### Point defects in crystals that contain hydrogen, calculated maximum atomic spin moment and distance to the site's neighbours

The following values of maximum atomic spin moment and distance to the site's neighbours were calculated for 15 point defects in crystals that contain hydrogen with r2SCAN, using VASP 6.6.1.

\begin{tabular}{lrrrr}
\hline
crystal & crystal structure & defect & max. spin moment of an atom (μB) & mean distance to neighbours (Å) \\
\hline
CsH & CsCl type & O-doped, cell of 32 atoms & 0.49 & 3.2033 \\
YHSe & P-6m2 & Bi-doped, cell of 24 atoms & 0.30 & 3.0389 \\
NaH & rock salt & Sn-doped, cell of 32 atoms & 0.23 & 2.5517 \\
Mg2OsH6 & Fm-3m & Na-doped, cell of 72 atoms & 0.20 & 2.3923 \\
BaH2 & Pnma & Sc-doped, cell of 24 atoms & 0.04 & 2.3719 \\
MnH4Cl2O2 & C2/m & S-doped, cell of 36 atoms & 4.55 & 2.1975 \\
CsPH2O4 & P2\_1 & 25\% Sn & 0.18 & 1.9517 \\
KVH3 & cubic perovskite & Mo-doped, cell of 40 atoms & 2.65 & 1.9272 \\
Li3AlH6 & R-3 & Hg-doped, cell of 40 atoms & 0.11 & 1.9170 \\
TiH2 & fluorite & Fe-doped, cell of 24 atoms & 2.74 & 1.8652 \\
LiH & rock salt & 6.25\% Ni & 0.77 & 1.8006 \\
KPTeH2O3 & Cm & Ge-doped, cell of 32 atoms & 0.16 & 1.7972 \\
LiHS & Pmc2\_1 & Sb-doped, cell of 24 atoms & 0.33 & 1.7102 \\
SrCaOsH6 & F-43m & Co-doped, cell of 36 atoms & 0.64 & 1.6025 \\
ZnH8Br2N4 & C2/m & Si-doped, cell of 30 atoms & 0.23 & 1.4675 \\
\hline
\end{tabular}

The maximum atomic spin moment varies without clear dependence on the distance to the site's neighbours in this table. At 3.2033 Å, the distance to the site's neighbours of O-doped CsH is the largest in the set. That of Si-doped ZnH8Br2N4, 1.4675 Å, is the smallest. The distance to the site's neighbours of CsPH2O4 with 25% Sn (1.9517 Å) is close to that of Mo-doped KVH3 (1.9272 Å), whereas the maximum atomic spin moment differs markedly, at 0.18 μB and 2.65 μB.